## Ionisation energy, electron affinity and band gap of films with (11-20) faces that contain oxygen

Each row is one of 7 films with (11-20) faces that contain oxygen, and the columns give its ionisation energy, electron affinity and band gap as calculated with PBE+D3 using SIESTA 5.4.2. The structures themselves were relaxed with PBEsol, not with the method used for the values.

| crystal | crystal structure | film | ionisation energy (eV) | electron affinity (eV) | band gap (eV) |
|---|---|---|---|---|---|
| LaAlO3(11-20) | R-3c | 8.0 Å | 6.1 | 2.27 | 3.9 |
| NaLaO2(11-20) | R-3m | 7.3 Å | 3.4 | 0.58 | 2.9 |
| AlGaO3(11-20) | R3c | 7.3 Å | 7.0 | 4.73 | 2.3 |
| AlInO3(11-20) | R3c | 7.7 Å | 6.6 | 4.72 | 1.8 |
| ZnHgO2(11-20) | P3m1 | 5.0 Å | 5.8 | 4.17 | 1.6 |
| MgZn2CdO4(11-20) | P3m1 | 8.3 Å | 5.5 | 4.09 | 1.5 |
| AlInCdO4(11-20) | R3m | 5.0 Å | 5.5 | 4.56 | 1.0 |

- AlGaO3(11-20) has the highest ionisation energy, 7.0 eV, and NaLaO2(11-20) the lowest, 3.4 eV.
- There is a clear tendency in the table. Crystals whose electron affinity is larger usually have an ionisation energy that is higher.
- An exception is AlInCdO4(11-20): its electron affinity is larger than that of LaAlO3(11-20) (4.56 eV against 2.27 eV), yet its ionisation energy is lower (5.5 eV against 6.1 eV).